A comparison of mean nearest-neighbour distance and net spin moment per atom in crystals that contain sodium

The table below lists the mean nearest-neighbour distance and net spin moment per atom of 13 crystals that contain sodium, calculated with PBE in VASP 6.6.1.

\begin{tabular}{lrr}
\hline
crystal & mean nearest-neighbour distance (Å) & net moment per atom (μB) \\
\hline
NaNb2FeO6 (P4/mmm) & 2.15 & 0.32 \\
NaCrSe2 (C2/m) & 2.67 & 0.00 \\
NaMn2InSe4 (I-42m) & 2.58 & 0.00 \\
NaVSe2 (R-3m) & 2.69 & 0.50 \\
Na2CoSnO4 (C2/m) & 2.19 & 0.38 \\
NaLi2CrF6 (Fm-3m) & 2.13 & 0.30 \\
NaYMn2O6 (P-6m2) & 2.04 & 0.60 \\
Rb2NaCrF6 (Fm-3m) & 2.20 & 0.30 \\
Na2Ti3Cl8 (R-3m) & 2.58 & 0.46 \\
Na2IrO3 (C2/m) & 2.14 & 0.17 \\
NaTiS2 (R-3m) & 2.58 & 0.19 \\
NaTi4BiO8 (R3m) & 2.01 & 0.15 \\
NaSmS2 (P4/mmm) & 2.79 & 1.25 \\
\hline
\end{tabular}

No clear relation between net spin moment per atom and mean nearest-neighbour distance is apparent in this table.